Data for single layers: maximum atomic spin moment and density of states near the Fermi level

The table below lists the maximum atomic spin moment and density of states near the Fermi level of 10 single layers, as calculated with LDA in GPAW 26.7.0. The structures used here were obtained beforehand by relaxation with PBE.

| crystal | max. spin moment of an atom (μB) | DOS within 0.2 eV of the Fermi level (states/eV per atom) |
|---|---|---|
| VWTeSe3 | 0.000 | 0.69 |
| Zr2VSe2S4 | 0.996 | 0.51 |
| Ti2VSe2S4 | 0.359 | 0.58 |
| ZrHfVSe6 | 1.108 | 0.54 |
| ZrHfMoSe6 | 1.009 | 0.55 |
| ReW2SeS5 | 0.266 | 0.53 |
| VBiTe3 | 1.975 | 0.60 |
| VW2SeS5 | 0.001 | 0.43 |
| CoSe | 0.293 | 1.10 |
| Ti2ReSn2Se10 | 0.000 | 0.56 |

No clear relation between the density of states near the Fermi level and the maximum atomic spin moment is seen in this table. A similar density of states near the Fermi level does not imply a similar maximum atomic spin moment: ZrHfVSe6 and ReW2SeS5, at 0.54 states/eV per atom and 0.53 states/eV per atom, have a maximum atomic spin moment of 1.108 μB and 0.266 μB respectively. The 3 crystals that contain tungsten have a mean maximum atomic spin moment of 0.089 μB, the others one of 0.820 μB.